**Results for crystals of space group C2/m: band gap, refractive index and maximum zone-centre phonon frequency without LO shift**

Here we collect band gap, refractive index and maximum zone-centre phonon frequency without LO shift of 14 crystals of space group C2/m, each value calculated with r2SCAN using the unnamed code.

| crystal | band gap (eV) | long-wavelength refractive index | max. phonon at Γ, no LO shift (cm⁻¹) |
|---|---|---|---|
| Al2Ga2SiO8 | 4.44 | 1.779 | 930.75 |
| MgTa2O6 | 5.02 | 1.964 | 872.86 |
| SrC2 | 2.78 | 1.833 | 1920.12 |
| ThZr2O6 | 5.02 | 2.041 | 719.00 |
| CaC2 | 2.61 | 1.915 | 1931.31 |
| InAlN2 | 1.98 | 2.567 | 710.90 |
| Y2Si2S7 | 1.85 | 2.331 | 534.16 |
| MgP2O6 | 5.88 | 1.630 | 1289.68 |
| MgNb2O6 | 4.39 | 2.031 | 870.70 |
| ZrO2 | 4.95 | 2.002 | 813.96 |
| Sc2Ge2O7 | 5.07 | 1.891 | 1032.16 |
| Sc2O3 | 4.37 | 2.068 | 676.92 |
| MgV2O6 | 2.95 | 1.971 | 1015.18 |
| MgSb2O6 | 2.10 | 1.927 | 811.22 |

- The maximum zone-centre phonon frequency without LO shift and the refractive index tend to move in opposite directions: a higher maximum zone-centre phonon frequency without LO shift usually comes with a lower refractive index.
- CaC2 and Al2Ga2SiO8 do not fit the tendency. With the higher maximum zone-centre phonon frequency without LO shift (1931.31 cm⁻¹ against 930.75 cm⁻¹), CaC2 still has the higher refractive index (1.915 against 1.779).
- The refractive index spans from 1.630 for MgP2O6 to 2.567 for InAlN2.